Table of change in volume per atom and distance to the site's neighbours for point defects in crystals that contain zinc

Using r2SCAN as implemented in VASP, the change in volume per atom and distance to the site's neighbours of 9 point defects in crystals that contain zinc were calculated. The results are shown below.

| crystal | crystal structure | defect | change in volume (%) | mean distance to neighbours (Å) |
|---|---|---|---|---|
| K4ZnAsP | R3m | Rb-doped, cell of 28 atoms | 0.798 | 3.741 |
| ZnAg3 | P6_3/mmc | 25% Cu | −0.885 | 2.836 |
| ZnCdTeSe | R3m | Ag-doped, cell of 28 atoms | 0.649 | 2.708 |
| Zn3CdTe2Se2 | Pm | P-doped, cell of 32 atoms | −1.165 | 2.358 |
| TiZn2O4 | P4_322 | Au-doped, cell of 28 atoms | 2.676 | 2.311 |
| ZnS | R3m | 20% B | −6.836 | 2.143 |
| ZnF2 | rutile | Cu-doped, cell of 24 atoms | −0.306 | 2.035 |
| ZnCdO2 | Cm | 12.5% Cu | −2.300 | 1.990 |
| Zn2Ni3O8 | P6_3mc | F-doped, cell of 26 atoms | 0.804 | 1.987 |

For the crystals listed, the distance to the site's neighbours and the change in volume per atom appear to be unrelated in any clear way. Au-doped TiZn2O4 shows the largest change in volume per atom in the table (2.676 %), while the smallest belongs to ZnS with 20% B (−6.836 %).